**Calculated Young's modulus, elastic constant C11 and elastic constant C13 for crystals of space group I-4m2**

The Young's modulus, elastic constant C11 and elastic constant C13 shown here were calculated for 15 crystals of space group I-4m2 with UPET at the PET-MAD-S 1.6 level.

```
crystal	Young's modulus (GPa)	C11 (GPa)	C13 (GPa)
GaIn2N3	180	267.89	126.37
Si5Sn	114	141.96	54.56
TiAlAgRu	112	198.00	111.59
Zn3Be2SeS4	111	145.84	61.32
LiLaGa3	98	118.73	39.58
GaIn2P3	95	124.80	52.59
Si3GeSn2	89	113.48	47.73
Al5In2As7	89	119.01	48.58
GaIn2As3	77	101.91	44.46
MgZn2SeS2	73	111.31	53.43
Ga2InSb2As	70	91.54	37.23
In2CuAsS2	69	112.77	52.24
Mg5TeSe4	45	72.86	38.56
ZnCd2Te3	43	66.16	34.11
Sn4Pb	42	62.53	29.59
```

- GaIn2N3 and Sn4Pb mark the two ends of the range in Young's modulus, with 180 GPa and 42 GPa.
- A higher elastic constant C11 tends to come with a higher Young's modulus.
- Compare In2CuAsS2 and GaIn2As3. With 112.77 GPa, the elastic constant C11 of In2CuAsS2 is higher than the 101.91 GPa of GaIn2As3, yet its Young's modulus, 69 GPa, is lower than 77 GPa.